**Computed formation energy and Poisson's ratio for crystals of four elements**

Using MACE-MPA-0 in MACE 0.3.16, formation energy and Poisson's ratio were calculated for 12 crystals of four elements, and the table gives the results.

```
crystal	formation energy (eV/atom)	Poisson's ratio
Al3Cu4AgPt2 (Cm)	-0.35	0.3453
GaAuAsCl (I2_12_12_1)	-0.35	0.3127
Sr2ScNbO6 (P4/mmm)	-3.18	0.2598
Ca3In3CdPb (R-3m)	-0.25	0.3232
Sc2GaInO6 (R-3)	-2.73	0.3208
GaTlTeSe (C2)	-0.32	0.2470
ScCuSn2O6 (R3)	-1.98	0.3129
Y2SiGeO7 (Cm)	-3.08	0.3249
NiPd3Si2Ge2 (Pm)	-0.45	0.3195
Na2CdSiO4 (C222_1)	-2.16	0.3409
PtIr3Si2Ge2 (Amm2)	-0.35	0.3480
HfMoCN (P-6)	-0.56	0.3856
```

Of the crystals in the table, HfMoCN has the highest Poisson's ratio, 0.3856, and GaTlTeSe the lowest Poisson's ratio, 0.2470. No clear link between the Poisson's ratio and the formation energy can be seen here. The 3 crystals that contain gallium have a mean Poisson's ratio of 0.2935, the others one of 0.3289. Sc2GaInO6 and NiPd3Si2Ge2 have nearly the same Poisson's ratio, 0.3208 and 0.3195, yet clearly different values of formation energy: -2.73 eV/atom and -0.45 eV/atom. Caution: some of these crystals exist only on paper, and calculations like these cannot tell whether all of them can be made.